Table of density, formation energy and mean nearest-neighbour distance for crystals of space group P2/m

The table lists the density, formation energy and mean nearest-neighbour distance of 8 crystals of space group P2/m, calculated with PBEsol in VASP.

```
crystal,density (g/cm³),formation energy (eV/atom),mean nearest-neighbour distance (Å)
Fe5Co2Ni3,8.83,-0.002,2.470
Co3Ni,9.45,-0.008,2.422
InAu3Sn,12.92,-0.142,2.766
Cu2Au3Pd2Si3,11.11,-0.168,2.461
NiPdRu2Si8,5.61,-0.383,2.380
NiIrRu2Si8,6.47,-0.427,2.375
IrMo3O8,7.60,-1.634,1.974
TiTa3O8,8.73,-2.818,1.995
```

Most crystals with a larger mean nearest-neighbour distance also show a higher formation energy. Compare InAu3Sn and Fe5Co2Ni3. The mean nearest-neighbour distance is 2.766 Å for InAu3Sn and 2.470 Å for Fe5Co2Ni3, and the formation energy is -0.142 eV/atom for InAu3Sn and -0.002 eV/atom for Fe5Co2Ni3. The crystal with the larger mean nearest-neighbour distance thus has the lower formation energy, against the tendency. Mean formation energy: -0.205 eV/atom for the 4 crystals that contain nickel, -1.190 eV/atom for the rest. With a mean nearest-neighbour distance of 1.974 Å for IrMo3O8 and 1.995 Å for TiTa3O8, the two are almost equal in mean nearest-neighbour distance. Their formation energy, at -1.634 eV/atom and -2.818 eV/atom, is not. The formation energy is highest for Fe5Co2Ni3, at -0.002 eV/atom, and lowest for TiTa3O8, at -2.818 eV/atom.